Computed distance to the site's neighbours and substitution energy in point defects in crystals that contain sulfur

The following table gives the distance to the site's neighbours and substitution energy of 6 point defects in crystals that contain sulfur. Every value in it was calculated with optB88-vdW in SIESTA.

<table>
<tr><th>crystal</th><th>crystal structure</th><th>defect</th><th>mean distance to neighbours (Å)</th><th>substitution energy (eV)</th></tr>
<tr><td>CdHgS2</td><td>R3m</td><td>Al-doped, cell of 28 atoms</td><td>2.3254</td><td>−1.7</td></tr>
<tr><td>ZnCdHgS3</td><td>P3m1</td><td>Mn-doped, +2% biaxial strain in the (0001) plane, cell of 24 atoms</td><td>2.4671</td><td>0.4</td></tr>
<tr><td>Li3NbS4</td><td>P-43m</td><td>Ag-doped, cell of 32 atoms</td><td>2.6033</td><td>2.0</td></tr>
<tr><td>Hg2TeS</td><td>P-4m2</td><td>P-doped, −0.5% biaxial strain in the (001) plane, cell of 32 atoms</td><td>2.5127</td><td>1.2</td></tr>
<tr><td>Cd6Se5S</td><td>P3m1</td><td>Te-doped, cell of 36 atoms</td><td>2.8141</td><td>0.6</td></tr>
<tr><td>RbLiS</td><td>P4/nmm</td><td>Sb-doped, cell of 24 atoms</td><td>2.8546</td><td>4.0</td></tr>
</table>

Of the crystals in the table, Sb-doped RbLiS has the highest substitution energy (4.0 eV) and Al-doped CdHgS2 the lowest (−1.7 eV). If I compare two crystals from the table, the one with the higher substitution energy more often than not has the larger distance to the site's neighbours.

I would point to Ag-doped Li3NbS4 and Te-doped Cd6Se5S as a case that goes against this. Although Ag-doped Li3NbS4 has the higher substitution energy (2.0 eV, compared with 0.6 eV), its distance to the site's neighbours (2.6033 Å) is smaller than that of Te-doped Cd6Se5S (2.8141 Å). Among the 3 crystals that contain cadmium, the substitution energy averages −0.2 eV. Among the others it averages 2.4 eV.